Table of distance to the site's neighbours and density of states near the Fermi level for point defects in crystals that contain tungsten

Below are calculated values of the distance to the site's neighbours and density of states near the Fermi level for 16 point defects in crystals that contain tungsten. The method is PBE+D3(BJ), and the program is VASP 6.6.1.

| crystal | crystal structure | defect | mean distance to neighbours (Å) | DOS within 0.4 eV of the Fermi level (states/eV per atom) |
|---|---|---|---|---|
| HfWTe2S2 | P-6m2 | P-doped, cell of 24 atoms | 3.28 | 0.404 |
| TaW3Te2S6 | P3m1 | Sb-doped, cell of 36 atoms | 3.01 | 0.175 |
| TaW3Se8 | Pmm2 | 12.5% Bi | 3.00 | 0.252 |
| WMoTe2Se2 | Pm | 25% Sb | 2.78 | 0.359 |
| VW2MoS8 | P3m1 | 3.12% Sb | 2.77 | 0.248 |
| NbW3S8 | Pmm2 | Te-doped, cell of 24 atoms | 2.74 | 0.251 |
| TaWSe3S | Pm | 16.7% As | 2.67 | 0.391 |
| Nb2W2Se7S | Pm | Br-doped, cell of 24 atoms | 2.66 | 0.291 |
| NbW2MoS8 | P-6m2 | Sb-doped, cell of 36 atoms | 2.60 | 0.265 |
| TaWSe4 | P-6m2 | Nb-doped, cell of 24 atoms | 2.59 | 0.366 |
| VWSe4 | P-6m2 | Nb-doped, cell of 24 atoms | 2.57 | 0.416 |
| NbWTeSe3 | Pm | 16.7% P | 2.45 | 0.420 |
| VWS4 | P-6m2 | Ga-doped, cell of 24 atoms | 2.44 | 0.367 |
| V2W2TeS7 | P3m1 | 14.3% P | 2.43 | 0.552 |
| TiWTe2S2 | P-6m2 | 12.5% Cl | 2.42 | 0.468 |
| TaWS4 | P-6m2 | Fe-doped, cell of 24 atoms | 2.34 | 0.475 |

Crystals with a larger distance to the site's neighbours mostly have a lower density of states near the Fermi level. There are exceptions. The tendency fails for P-doped HfWTe2S2 and Sb-doped NbW2MoS8. Of the two, P-doped HfWTe2S2 has the larger distance to the site's neighbours, with 3.28 Å against 2.60 Å. But the density of states near the Fermi level of P-doped HfWTe2S2 is higher: 0.404 states/eV per atom against 0.265 states/eV per atom. Sb-doped NbW2MoS8 and Nb-doped VWSe4 have nearly the same distance to the site's neighbours, 2.60 Å and 2.57 Å. Their density of states near the Fermi level differs clearly, 0.265 states/eV per atom against 0.416 states/eV per atom. Of all crystals in the table, V2W2TeS7 with 14.3% P has the highest density of states near the Fermi level, at 0.552 states/eV per atom. The lowest density of states near the Fermi level belongs to Sb-doped TaW3Te2S6, at 0.175 states/eV per atom.